Calculations with revPBE, performed in SIESTA, provide the maximum atomic spin moments of the 7 crystals that contain zirconium shown below. The crystal structures were relaxed beforehand with PBE. The chemical formula fixes the mean atomic mass, so this quantity requires no calculation.

| crystal | structure | mean atomic mass (u) | max. spin moment of an atom (μB) |
|---|---|---|---|
| Zr6MnTe2 | P-62m | 95.28 | 1.716 |
| ZrCu | CsCl type | 77.39 | 0.000 |
| ZrHfCr2N4 | P2/m | 53.72 | 2.272 |
| ZrCr3N4 | Cmmm | 37.91 | 2.687 |
| ZrTi2MoO8 | C222 | 34.24 | 1.242 |
| ZrTi2NbO8 | C222 | 33.99 | 0.201 |
| ZrTi2VO8 | Cmm2 | 30.49 | 0.929 |

A trend linking the maximum atomic spin moment to the mean atomic mass cannot be discerned among these values. Separating the 3 crystals that contain oxygen from the rest gives mean maximum atomic spin moment values of 0.791 μB and 1.669 μB respectively. The largest maximum atomic spin moment belongs to ZrCr3N4 (2.687 μB), the smallest to ZrCu (0.000 μB).